# Crystals of space group P3m1 that contain sulfur: calculated lattice parameters a

Using AM05 calculations run in Quantum ESPRESSO, the lattice parameters a were determined for 12 crystals of space group P3m1 that contain sulfur. The results are shown below. The mean atomic mass listed in the table is obtained from the formula, not from the calculations.

| crystal | mean atomic mass (u) | a (Å) |
|---|---|---|
| Cd2Hg2SeS3 | 100.14 | 4.20 |
| Cd6TeS5 | 80.20 | 4.20 |
| Cd2HgSeS2 | 94.75 | 4.20 |
| Cd3HgSeS3 | 89.12 | 4.19 |
| Mg2Hg2SeS3 | 78.12 | 4.16 |
| MgHgS2 | 72.25 | 4.11 |
| Mg3HgSeS3 | 56.08 | 4.11 |
| CdZnS2 | 60.48 | 3.95 |
| Zn3HgSeS3 | 71.49 | 3.92 |
| MgZnS2 | 38.45 | 3.90 |
| ZnBeS2 | 34.63 | 3.60 |
| TaMoCS | 80.24 | 3.04 |

In these crystals, a higher mean atomic mass generally goes along with a larger lattice parameter a. A counterexample is provided by TaMoCS, whose mean atomic mass of 80.24 u is higher than the 56.08 u of Mg3HgSeS3, while its lattice parameter a of 3.04 Å is smaller than that of Mg3HgSeS3, which is 4.11 Å. Separating the table into the 7 crystals that contain mercury and the rest gives mean values of the lattice parameter a of 4.13 Å and 3.74 Å respectively. Cd6TeS5 and TaMoCS have almost the same mean atomic mass, 80.20 u and 80.24 u, yet their values of the lattice parameter a differ clearly, at 4.20 Å and 3.04 Å.